# Results for iron-doped crystals: substitution energy, maximum atomic spin moment, density of states near the Fermi level and distance to the site's neighbours

The following table holds the substitution energy, maximum atomic spin moment, density of states near the Fermi level and distance to the site's neighbours of 16 iron-doped crystals. All values come from calculations with PBEsol in VASP.

```
crystal   crystal structure                      defect  substitution energy (eV)  max. spin moment of an atom (μB)  DOS within 0.4 eV of the Fermi level (states/eV per atom)  mean distance to neighbours (Å)
Sc3AlN                Pm-3m  Fe-doped, cell of 35 atoms                       2.3                              2.42                                                       0.55                             3.03
Mg3AlPt2              Fd-3m  Fe-doped, cell of 24 atoms                       2.4                              1.92                                                       0.41                             2.76
MgAuPd6              P4/mmm  Fe-doped, cell of 32 atoms                       0.2                              3.23                                                       0.87                             2.75
PtIrMo6                Pm-3  Fe-doped, cell of 32 atoms                       0.5                              2.19                                                       1.01                             2.72
Al2Cu                 P-3m1  Fe-doped, cell of 27 atoms                       0.2                              1.51                                                       0.34                             2.67
Zn11Ir2               I-43m  Fe-doped, cell of 26 atoms                       0.9                              1.88                                                       0.34                             2.59
TiAlNi2             Heusler  Fe-doped, cell of 32 atoms                       2.0                              2.01                                                       0.85                             2.58
Al2CoPt              P4/mmm  Fe-doped, cell of 32 atoms                       0.2                              0.80                                                       0.42                             2.48
NiSe              NiAs type  Fe-doped, cell of 32 atoms                       0.4                              1.44                                                       0.73                             2.47
LaNi2Ge2             I4/mmm  Fe-doped, cell of 25 atoms                       0.6                              1.81                                                       0.76                             2.38
TaCo2           cubic Laves  Fe-doped, cell of 24 atoms                       0.0                              1.40                                                       1.37                             2.34
TiMoN2             P6_3/mmc  Fe-doped, cell of 32 atoms                       2.5                              1.48                                                       0.44                             2.13
TiVCN                   R3m  Fe-doped, cell of 28 atoms                       3.8                              1.83                                                       0.48                             2.11
VSiC2                   R3m  Fe-doped, cell of 28 atoms                       1.1                              1.78                                                       0.46                             1.93
IrO2               P4_2/mnm  Fe-doped, cell of 24 atoms                      −1.3                              0.97                                                       0.49                             1.91
CoNiO2                 R-3m  Fe-doped, cell of 28 atoms                      −0.1                              1.26                                                       0.70                             1.89
```

The largest value of the maximum atomic spin moment belongs to Fe-doped MgAuPd6 (3.23 μB) and the smallest to Fe-doped Al2CoPt (0.80 μB). In most cases a larger maximum atomic spin moment comes with a larger distance to the site's neighbours.

A case that does not fit is the comparison of Fe-doped VSiC2 (maximum atomic spin moment 1.78 μB, distance to the site's neighbours 1.93 Å) with Fe-doped Al2CoPt (maximum atomic spin moment 0.80 μB, distance to the site's neighbours 2.48 Å), where the larger maximum atomic spin moment is accompanied by a smaller distance to the site's neighbours. A further exception appears for Fe-doped TiVCN and Fe-doped NiSe. Although Fe-doped TiVCN has the larger maximum atomic spin moment, with 1.83 μB against 1.44 μB for Fe-doped NiSe, the calculation gives Fe-doped TiVCN a distance to the site's neighbours of 2.11 Å, which is smaller than the 2.47 Å of Fe-doped NiSe.

The protocol considers neutral defects only and references their energies to the pure elements for the exchanged atoms.